### Computed maximum gap near the Fermi level, distance to the site's neighbours and maximum atomic spin moment for a set of point defects in crystals that contain oxygen

Calculated values (optB88-vdW, SIESTA) of the maximum gap near the Fermi level, distance to the site's neighbours and maximum atomic spin moment for 6 point defects in crystals that contain oxygen follow.

```
crystal    crystal structure                                              defect  max. gap near the Fermi level (eV)  mean distance to neighbours (Å)  max. spin moment of an atom (μB)
Mg7ZnO8                 P2/m                                            14.3% Li                                3.94                             2.17                              0.21
HfO2                  P2_1/c                                             12.5% N                                2.83                             2.26                              0.58
BaSrTi2O6               Amm2                                             4.17% P                                0.87                             2.35                              0.53
Zr3SiO8                 Cmmm                          Nb-doped, cell of 24 atoms                                1.50                             2.09                              0.75
Hf2GeSnO6                  –                   Nb-doped, sheet, cell of 30 atoms                                2.45                             2.06                              0.58
TlSbO2                  P4mm  12.5% Zn, −2.25% biaxial strain in the (001) plane                                1.09                             2.07                              0.31
```

Maximum atomic spin moment ranges from 0.21 μB for Mg7ZnO8 with 14.3% Li to 0.75 μB for Nb-doped Zr3SiO8. Sorting by distance to the site's neighbours gives no recognisable order in maximum atomic spin moment.